Here we compare density of states near the Fermi level and Fermi velocity for 11 crystals that contain tin. The values come from calculations with MS2, run in GPAW. The structures were relaxed beforehand with r2SCAN, a different method. Mean atomic mass needs no calculation. The formula alone gives it.

```
crystal             mean atomic mass (u)  DOS within 0.2 eV of the Fermi level (states/eV per atom)  mean Fermi velocity (×10⁵ m/s)
SnTe (NiAs type)                     123                                                       0.19                           6.144
Au2PdSn (P-6m2)                      155                                                       0.47                           7.148
HgSnTeS (P4/mmm)                     120                                                       0.24                           7.821
MnPt2Sn (Heusler)                    141                                                       0.43                           7.742
MnPd2Sn (Heusler)                     97                                                       0.40                           7.847
Pt3Sn (Cu3Au type)                   176                                                       0.31                           3.167
TiSn (NiAs type)                      83                                                       0.53                           3.261
MnAg2Sn (Heusler)                     97                                                       0.27                           8.414
SiSn (R-3m)                           73                                                       0.16                           4.231
MnAu2Sn (Heusler)                    142                                                       0.26                           9.382
SiSn (rock salt)                      73                                                       0.53                          12.722
```

No clear link between density of states near the Fermi level and Fermi velocity appears here.